# Crystals that contain tin compared by Poisson's ratio and mean nearest-neighbour distance

We calculated the Poisson's ratio and mean nearest-neighbour distance of 11 crystals that contain tin. The method was LDA, and the runs were done in SIESTA 5.4.2.

\begin{tabular}{lrr}
\hline
crystal & Poisson's ratio & mean nearest-neighbour distance (Å) \\
\hline
Zn2GeSnAs4 (I-4) & 0.2742 & 2.459 \\
SiGeSn2O8 (I-4m2) & 0.3288 & 1.760 \\
GeSn (Pmma) & 0.2698 & 2.587 \\
MgSn3O4 (Pmm2) & 0.2598 & 2.105 \\
TiSnSe2S2 (P2/m) & 0.2955 & 2.511 \\
SnS2 (Fd-3m) & 0.2308 & 2.574 \\
SnPbO2 (P4mm) & 0.2773 & 2.241 \\
SiSn (rock salt) & 0.3411 & 2.791 \\
Ba2ZrSnO6 (P4/mmm) & 0.2383 & 2.228 \\
SnBi (rock salt) & 0.3168 & 3.115 \\
SnSO (Imma) & 0.2503 & 2.259 \\
\hline
\end{tabular}

In the table, SiSn has the highest Poisson's ratio. That value is 0.3411. At the other end sits SnS2, with 0.2308. Now compare the mean nearest-neighbour distance with the Poisson's ratio. In this table there is no clear relation between them.